### Mean nearest-neighbour distance, minimum direct gap and surface energy in films that contain selenium, calculated values

PBEsol calculations in GPAW 26.7.0 supply the mean nearest-neighbour distance, minimum direct gap and surface energy for the 10 films that contain selenium of this table.

| crystal | crystal structure | film | mean nearest-neighbour distance (Å) | minimum direct gap (eV) | surface energy (J/m²) |
|---|---|---|---|---|---|
| Te2Se(100) | C2 | 14.4 Å | 2.656 | 0.463 | 0.224 |
| PbSe(001) | rock salt | 18.3 Å | 2.905 | 0.631 | 0.244 |
| InAuSe2(11-20) | R3m | 6.5 Å | 2.523 | 0.360 | 0.252 |
| CsBSe3(001) | P2_1/c | 8.9 Å | 2.325 | 1.683 | 0.268 |
| Pb2SeS(100) | Pmn2_1 | 8.6 Å | 2.781 | 1.091 | 0.327 |
| ZnSe2(110) | Pa-3 | 4.4 Å | 2.416 | 1.183 | 0.352 |
| AlAgSeS(010) | Cc | 4.1 Å | 2.341 | 2.800 | 0.365 |
| Sn2SeS(100) | Pmn2_1 | 6.2 Å | 2.555 | 0.795 | 0.462 |
| Zn2BeSeS2(010) | Imm2 | 16.7 Å | 2.186 | 2.578 | 0.564 |
| BeSe(110) | zinc blende | 9.1 Å | 2.186 | 2.826 | 0.627 |

Where the minimum direct gap is larger, the surface energy is usually higher as well. CsBSe3(001) has a larger minimum direct gap than Sn2SeS(100) (1.683 eV against 0.795 eV). Its surface energy, at 0.268 J/m², is nevertheless lower than the 0.462 J/m² of Sn2SeS(100). The largest minimum direct gap is found for BeSe(110) and the smallest for InAuSe2(11-20), with 2.826 eV and 0.360 eV. The minimum direct gap hardly separates AlAgSeS(010) from BeSe(110) (2.800 eV against 2.826 eV), while the surface energy does (0.365 J/m² against 0.627 J/m²).